# Computed distance to the site's neighbours, change in volume per atom and density of states near the Fermi level, point defects in crystals that contain copper

Calculations with PBEsol in SIESTA gave the distance to the site's neighbours, change in volume per atom and density of states near the Fermi level of the 7 point defects in crystals that contain copper in this table.

| crystal | crystal structure | defect | mean distance to neighbours (Å) | change in volume (%) | DOS within 0.4 eV of the Fermi level (states/eV per atom) |
|---|---|---|---|---|---|
| ZnCuO2 | P3m1 | 11.1% Bi | 2.2557 | 3.621 | 0.647 |
| CuPd | CsCl type | 12.5% Pt | 2.6290 | 2.438 | 0.802 |
| Al2CuAg | Pmm2 | 12.5% In | 2.8455 | 1.901 | 0.297 |
| Al3Cu4Ru3 | Pm | 12.5% Pd | 2.6606 | 1.671 | 0.604 |
| CuAuSn2 | P3m1 | 5.56% Pb | 2.8526 | 0.520 | 0.324 |
| TlCu2Te2 | I4/mmm | 10% Ni | 2.6360 | −0.836 | 0.370 |
| CuAu2Sn3 | Cmc2_1 | 16.7% As | 2.7723 | −1.954 | 0.368 |

Of these, CuAuSn2 with 5.56% Pb has the largest distance to the site's neighbours (2.8526 Å) and ZnCuO2 with 11.1% Bi the smallest distance to the site's neighbours (2.2557 Å). Where the distance to the site's neighbours is larger, the density of states near the Fermi level tends to be lower. CuPd with 12.5% Pt and ZnCuO2 with 11.1% Bi go against it. Although the distance to the site's neighbours of CuPd with 12.5% Pt (2.6290 Å) is larger than that of ZnCuO2 with 11.1% Bi (2.2557 Å), its density of states near the Fermi level (0.802 states/eV per atom) is higher than the 0.647 states/eV per atom of ZnCuO2 with 11.1% Bi. A near-equal distance to the site's neighbours (2.6290 Å against 2.6360 Å) does not give CuPd with 12.5% Pt and TlCu2Te2 with 10% Ni a similar density of states near the Fermi level. It is 0.802 states/eV per atom for CuPd with 12.5% Pt and 0.370 states/eV per atom for TlCu2Te2 with 10% Ni.